Calculated defect formation energy and density of states near the Fermi level of gold vacancies

Using CP2K with PBE, defect formation energy and density of states near the Fermi level were computed for 7 gold vacancies, and these values make up the table below.

```
crystal	crystal structure	defect	defect formation energy (eV)	DOS within 0.4 eV of the Fermi level (states/eV per atom)
InAu2BiSb2	R3m	Au vacancy (8-fold site), cell of 23 atoms	0.421	0.445
InAgAu3	P3m1	Au vacancy (next to 3 Ag, 6 Au and 2 In), cell of 29 atoms	0.303	0.384
Sc3Ga8Au3	Immm	Au vacancy (10-fold site), cell of 27 atoms	0.320	0.405
CoAuSi4	C2/m	Au vacancy, −0.8% biaxial strain in the (10-10) plane, cell of 23 atoms	0.803	0.289
Al5AuW2	P4/mmm	Au vacancy, cell of 31 atoms	1.033	0.307
Cu3AuSn4	P2/m	Au vacancy, cell of 31 atoms	0.690	0.373
ScAuGe	P6_3mc	Au vacancy, cell of 35 atoms	1.185	0.234
```

Reading down the column, the Au vacancy in InAu2BiSb2 has the highest density of states near the Fermi level, 0.445 states/eV per atom, and the Au vacancy in ScAuGe the lowest, 0.234 states/eV per atom. If the rows are compared pairwise, the one with the higher density of states near the Fermi level usually has the lower defect formation energy. The Au vacancy in InAu2BiSb2 runs against this trend. Its density of states near the Fermi level is higher than that of the Au vacancy in InAgAu3 (0.445 states/eV per atom against 0.384 states/eV per atom), yet its defect formation energy is higher (0.421 eV against 0.303 eV).

For these neutral defects, the energies correspond to exchanging atoms with the pure elements.